The table lists the mean nearest-neighbour distance and minimum direct gap of 15 crystals of three elements, calculated with r2SCAN+D3(BJ) in GPAW. The column for mean atomic mass is derived from the formula alone.

| crystal | structure | mean atomic mass (u) | mean nearest-neighbour distance (Å) | minimum direct gap (eV) |
|---|---|---|---|---|
| MgSn3O4 | I4mm | 56 | 2.072 | 2.231 |
| GaIn3Te4 | Pm | 116 | 2.719 | 0.617 |
| HgIBr | P-4m2 | 136 | 2.748 | 1.306 |
| Ga3AsP2 | P3m1 | 58 | 2.374 | 1.782 |
| KLiTe | P4/nmm | 58 | 3.065 | 3.223 |
| Ga3AsP2 | Imm2 | 58 | 2.374 | 1.906 |
| GePbBr6 | P312 | 95 | 2.564 | 1.522 |
| AlB7N8 | P-6m2 | 13 | 1.503 | 3.274 |
| Ga3AlAs4 | P3m1 | 67 | 2.446 | 1.183 |
| AlGa3P4 | P3m1 | 45 | 2.361 | 1.939 |
| HfSn3Se8 | P-3m1 | 97 | 2.692 | 0.579 |
| ZnPS3 | C2/m | 39 | 2.133 | 2.823 |
| AlGaO3 | R3m | 29 | 1.861 | 2.496 |
| ZrHfCl8 | P2 | 55 | 2.383 | 3.999 |
| WMoS4 | P-6m2 | 68 | 2.402 | 1.578 |

The minimum direct gap is largest for ZrHfCl8 (3.999 eV) and smallest for HfSn3Se8 (0.579 eV). Crystals with a higher mean atomic mass mostly have a smaller minimum direct gap. Compare KLiTe and AlGa3P4: the mean atomic mass is 58 u against 45 u, the minimum direct gap 3.223 eV against 1.939 eV, so KLiTe combines a higher mean atomic mass with a minimum direct gap that is larger.